Unnamed-code calculations with r2SCAN gave the Fermi velocity, Drude plasma energy, mean nearest-neighbour distance and product of resistivity and mean free path of the 8 crystals that contain copper set out in the table.

```
crystal  structure  mean Fermi velocity (×10⁵ m/s)  Drude plasma energy (eV)  mean nearest-neighbour distance (Å)  resistivity × mean free path (×10⁻¹⁶ Ω m²)
TiCuIrW       P4mm                            2.70                     3.569                                2.613                                        13.2
CuPt3       I4/mmm                            2.71                     5.017                                2.733                                         7.7
NiCu          R-3m                            3.71                     5.627                                2.478                                         6.7
AlCu2Ru    Heusler                            3.96                     4.896                                2.542                                         9.8
CuIrMo2       Pmm2                            4.12                     5.266                                2.685                                         9.0
TiCu2       P6/mmm                            4.33                     5.203                                2.466                                         8.7
MgScCu2    Heusler                            5.53                     5.763                                2.748                                         9.2
Cu3Pt        Fm-3m                            7.97                     6.629                                2.537                                         9.4
```

Sorting by product of resistivity and mean free path does not bring the mean nearest-neighbour distance into any recognisable order here. The largest mean nearest-neighbour distance in the table belongs to MgScCu2 (2.748 Å), and the smallest to TiCu2 (2.466 Å).